## Calculated mean nearest-neighbour distance and formation energy for a set of crystals that contain selenium

VASP calculations with optPBE-vdW give the mean nearest-neighbour distance and formation energy of the 12 crystals that contain selenium listed here. Mean atomic masses are taken from the formulas rather than computed.

```
crystal                mean atomic mass (u)  mean nearest-neighbour distance (Å)  formation energy (eV/atom)
Hf3TiSe8 (P-3m1)                     101.26                                 2.65                      -1.309
Sb4SeS (P-3m1)                        99.68                                 2.89                      -0.123
Be2Hg3Se4S (I-4m2)                    96.77                                 2.48                      -0.369
ZnCd2Se3 (I2_12_12_1)                 87.85                                 2.63                      -0.529
Hf2TiSe4S2 (P-3m1)                    87.21                                 2.62                      -1.371
Zn2CdSe3 (I2_12_12_1)                 80.01                                 2.57                      -0.541
In4Cu4Se5S3 (Imm2)                    75.28                                 2.43                      -0.485
Sn4TeSeS6 (R3m)                       72.81                                 2.66                      -0.414
TiMo2Se4S2 (P-3m1)                    68.86                                 2.53                      -0.783
Sn2SeS3 (R-3m)                        68.76                                 2.64                      -0.458
As4SeS (P-3m1)                        68.45                                 2.60                      -0.039
Sn3SeS5 (R3)                          66.16                                 2.63                      -0.476
```

Among these crystals, Sb4SeS shows the largest mean nearest-neighbour distance and In4Cu4Se5S3 the smallest, with 2.89 Å and 2.43 Å. Sorting by mean nearest-neighbour distance reveals no consistent pattern in the mean atomic mass.